The table below lists the minimum direct gap, elastic constant C12 and Poisson's ratio of 10 crystals that contain silicon, calculated with PBEsol in VASP 6.6.1.

| crystal | structure | minimum direct gap (eV) | C12 (GPa) | Poisson's ratio |
|---|---|---|---|---|
| Ca2Si | antifluorite | 0.468 | 15.9 | 0.23 |
| Si2Ge | I-4m2 | 0.488 | 28.9 | 0.22 |
| TiSi2C3 | I-4m2 | 0.754 | 49.8 | 0.32 |
| ZnCdSi2As4 | I-4 | 0.817 | 51.8 | 0.28 |
| Si5PbN8 | R-3m | 1.036 | 132.3 | 0.20 |
| Si5SnN8 | R-3m | 2.421 | 137.2 | 0.19 |
| LiSiBSe4 | I-4 | 2.555 | 13.5 | 0.29 |
| SrSiO3 | cubic perovskite | 3.597 | 156.8 | 0.21 |
| HfSiO4 | F-43m | 4.918 | 103.0 | 0.41 |
| SiO2 | I-42d | 5.779 | -41.7 | 0.04 |

The minimum direct gap ranges from 0.468 eV for Ca2Si to 5.779 eV for SiO2. No consistent tendency in the minimum direct gap can be read from the Poisson's ratio for this set of crystals.